Maximum zone-centre phonon frequency without LO shift, bulk modulus and elastic constant C13 of crystals that contain tin

Below you'll find maximum zone-centre phonon frequency without LO shift, bulk modulus and elastic constant C13 for 11 crystals that contain tin. These are calculated values. I used MACE with MACE-MPA-0.

| crystal | structure | max. phonon at Γ, no LO shift (cm⁻¹) | bulk modulus (GPa) | C13 (GPa) |
|---|---|---|---|---|
| GeSnTeSe | R3m | 168 | 28 | 22.0 |
| Ba2ZrSnSe6 | P4/mmm | 183 | 40 | 22.3 |
| CoRuSn2 | P6/mmm | 249 | 138 | 76.0 |
| SiSnSe4 | I-4 | 371 | 15 | 14.2 |
| GaCuSn2O6 | R3 | 568 | 150 | 91.7 |
| ZrHfSnO6 | P3m1 | 600 | 242 | 208.4 |
| Ba3TiSn2O9 | P4/mmm | 649 | 141 | 84.8 |
| PtSiSnC | P3m1 | 686 | 105 | 97.2 |
| Mg2SiSnN4 | I-4 | 700 | 140 | 117.2 |
| NaLaSn2O6 | P4/mmm | 732 | 153 | 99.5 |
| Hf2SiSnO8 | I-4m2 | 918 | 198 | 138.1 |

SiSnSe4 has the lowest elastic constant C13 here, 14.2 GPa. At the other end is ZrHfSnO6, with 208.4 GPa. Crystals with a higher elastic constant C13 mostly have a higher bulk modulus as well. It's a tendency, not a rule. Ba3TiSn2O9 and PtSiSnC are a counterexample. With 97.2 GPa against 84.8 GPa, PtSiSnC has the higher elastic constant C13. But its bulk modulus is lower: 105 GPa, against 141 GPa for Ba3TiSn2O9. Of these crystals, 3 contain selenium. Their mean elastic constant C13 is 19.5 GPa, against 114.1 GPa for the rest.

One caveat: some of these crystals exist only on paper. Whether all of them can be made is not shown by these calculations.